### Crystals of space group R3m compared by Fermi velocity, formation energy and density of states near the Fermi level

Calculations with LDA, run in GPAW, supplied the Fermi velocity, formation energy and density of states near the Fermi level of the 8 crystals of space group R3m collected in the table below. The mean atomic mass does not come from the calculations at all but simply from the composition in the formula.

```
crystal   mean Fermi velocity (×10⁵ m/s)  formation energy (eV/atom)  mean atomic mass (u)  DOS within 0.2 eV of the Fermi level (states/eV per atom)
BeGeBi2                            6.665                      0.2623                124.90                                                      0.161
PdSnSb2                            7.111                     -0.0134                117.16                                                      0.410
CuSnSb2                            6.524                      0.1243                106.44                                                      0.361
TaSiC2                             3.704                      0.3986                 58.26                                                      0.426
NaTiAsCl                           2.652                     -1.0032                 45.31                                                      0.677
SiPb2C                             6.645                      0.8379                113.62                                                      0.326
Ge3C                               4.463                      0.5733                 57.48                                                      0.152
NiSnSb2                            5.752                      0.1061                105.23                                                      0.618
```

In most cases, the crystals with the higher formation energy turn out to be the ones with the lower density of states near the Fermi level. Not every crystal follows suit. Although TaSiC2 exceeds CuSnSb2 in formation energy, with 0.3986 eV/atom against 0.1243 eV/atom, its density of states near the Fermi level of 0.426 states/eV per atom is higher than that of CuSnSb2, which is 0.361 states/eV per atom. NaTiAsCl has the lowest formation energy in the table (-1.0032 eV/atom), and SiPb2C the highest (0.8379 eV/atom).